Log entry: minimum direct gap, ionisation energy and electron affinity of films with (100) faces that contain oxygen

The numbers in this table are calculated, not measured: minimum direct gap, ionisation energy and electron affinity for 11 films with (100) faces that contain oxygen, from HSE06 runs in VASP 6.6.1. The structures used here were relaxed with PBEsol first.

| crystal | crystal structure | film | minimum direct gap (eV) | ionisation energy (eV) | electron affinity (eV) |
|---|---|---|---|---|---|
| ZrO2(100) | P4_2/nmc | 9.0 Å | 4.6 | 6.0 | 1.5 |
| LiGaO2(100) | Pna2_1 | 5.4 Å | 5.0 | 7.1 | 2.1 |
| NaNO2(100) | Imm2 | 8.9 Å | 4.4 | 6.7 | 2.5 |
| BaBiBrO2(100) | I4mm | 8.1 Å | 3.0 | 5.5 | 2.6 |
| LaTaSi2O8(100) | I-4m2 | 10.3 Å | 4.7 | 8.1 | 3.5 |
| ScInO3(100) | C2/m | 11.5 Å | 3.7 | 7.2 | 3.6 |
| TiO2(100) | rutile | 11.5 Å | 3.7 | 8.7 | 5.0 |
| AlIn2Cu3O6(100) | – | 14 Å, O at the surface | 1.6 | 6.5 | 5.3 |
| Sn5S2O8(100) | – | 12 Å, S at the surface | 0.7 | 6.6 | 5.9 |
| GeO2(100) | rutile | 11.1 Å | 3.9 | 9.8 | 5.9 |
| AgIO4(100) | I-42m | 10.4 Å | 1.8 | 7.8 | 6.0 |

Roughly speaking, electron affinity runs against minimum direct gap: a larger minimum direct gap mostly goes with a smaller electron affinity. Compare GeO2(100) with BaBiBrO2(100): minimum direct gap is 3.9 eV and 3.0 eV, electron affinity is 5.9 eV and 2.6 eV. So GeO2(100) has the larger minimum direct gap but the larger electron affinity. The minimum direct gap of LiGaO2(100) is largest in the table at 5.0 eV, while that of Sn5S2O8(100) is smallest at 0.7 eV.